# Calculated elastic constant C33, minimum optical phonon frequency and formation energy for crystals that contain lutetium

We calculated the elastic constant C33, minimum optical phonon frequency and formation energy of 11 crystals that contain lutetium with r2SCAN, using the unnamed code, and the results are collected in the table.

<table>
<tr><th>crystal</th><th>C33 (GPa)</th><th>min. optical phonon at Γ (cm⁻¹)</th><th>formation energy (eV/atom)</th></tr>
<tr><td>Lu2MgHfO6 (R3)</td><td>203.62</td><td>119</td><td>-3.6201</td></tr>
<tr><td>LuAl3O6 (R3)</td><td>333.87</td><td>157</td><td>-3.3661</td></tr>
<tr><td>LuScAlBiO6 (R3)</td><td>209.17</td><td>110</td><td>-2.9425</td></tr>
<tr><td>LuNbSiGeO8 (I-4m2)</td><td>447.48</td><td>110</td><td>-2.8473</td></tr>
<tr><td>LuAlGa2O6 (R3)</td><td>292.73</td><td>142</td><td>-2.7699</td></tr>
<tr><td>Li2LuInO4 (I-4m2)</td><td>75.03</td><td>84</td><td>-2.5495</td></tr>
<tr><td>LuGa2InO6 (P-3m1)</td><td>284.95</td><td>80</td><td>-2.4670</td></tr>
<tr><td>Lu2Si3N4O3 (P-42_1m)</td><td>308.95</td><td>60</td><td>-2.2864</td></tr>
<tr><td>Lu5Y2GaN8 (P4/mmm)</td><td>362.57</td><td>-222</td><td>-1.7433</td></tr>
<tr><td>LuB2 (P6/mmm)</td><td>364.47</td><td>357</td><td>-0.7776</td></tr>
<tr><td>Lu2Ga8Cu (P4/mmm)</td><td>142.43</td><td>62</td><td>-0.3824</td></tr>
</table>

The highest elastic constant C33 in the table belongs to LuNbSiGeO8, at 447.48 GPa, and the lowest to Li2LuInO4, at 75.03 GPa. If we set the minimum optical phonon frequency against the elastic constant C33, no clear pattern emerges for these crystals. If we look down the frequency column and find a negative number, we should take it as an imaginary frequency. That is the sign that the structure would not remain stable in this arrangement.